The density of states near the Fermi level and defect formation energy of 15 point defects in crystals that contain carbon were calculated with LDA, using VASP, and are collected in the table.

\begin{tabular}{lrrrr}
\hline
crystal & crystal structure & defect & DOS within 0.4 eV of the Fermi level (states/eV per atom) & defect formation energy (eV) \\
\hline
Ti4CN & Cmmm & N vacancy, cell of 23 atoms & 0.722 & 5.6 \\
TaC & WC type & H interstitial, cell of 37 atoms & 0.658 & -0.4 \\
Ti4AlInC2 & P-6m2 & In vacancy, cell of 31 atoms & 0.493 & 2.5 \\
Mo2BC & R-3m & B interstitial, cell of 29 atoms & 0.488 & 0.7 \\
Nb2GaC & P6\_3/mmc & Ga vacancy, cell of 31 atoms & 0.430 & 2.9 \\
TiNbAlC & P-3m1 & Al interstitial, cell of 33 atoms & 0.374 & 1.8 \\
NbW2C2N & P3m1 & W vacancy (next to 3 C and 3 N), cell of 23 atoms & 0.372 & 5.7 \\
ScZr2C3 & I4/mmm & Sc vacancy, cell of 29 atoms & 0.365 & 8.6 \\
NbSiC2 & P6\_3mc & C-on-Si antisite, cell of 32 atoms & 0.345 & 4.1 \\
Nb2CN & R-3m & N vacancy, cell of 27 atoms & 0.338 & 1.9 \\
Ti2CN & R-3m & C-on-N antisite, cell of 28 atoms & 0.290 & 2.5 \\
LaB4C2 & P4/mmm & B vacancy, cell of 27 atoms & 0.253 & -0.6 \\
HfTaC2 & R-3m & Ta vacancy, cell of 27 atoms & 0.241 & 6.8 \\
Si7Ge6C & Cm & Si vacancy (site 5 of 7), cell of 27 atoms & 0.178 & 2.6 \\
Si4GeC & Imm2 & H interstitial, cell of 31 atoms & 0.130 & -0.1 \\
\hline
\end{tabular}

The highest density of states near the Fermi level belongs to the N vacancy in Ti4CN (0.722 states/eV per atom) and the lowest to the H interstitial in Si4GeC (0.130 states/eV per atom). The defect formation energy does not follow the density of states near the Fermi level in any evident way in these data. The mean density of states near the Fermi level is 0.218 states/eV per atom over the 3 crystals that contain silicon and 0.419 states/eV per atom over the remainder. The Al interstitial in TiNbAlC and the W vacancy in NbW2C2N have nearly the same density of states near the Fermi level (0.374 states/eV per atom and 0.372 states/eV per atom) but clearly different defect formation energies (1.8 eV and 5.7 eV).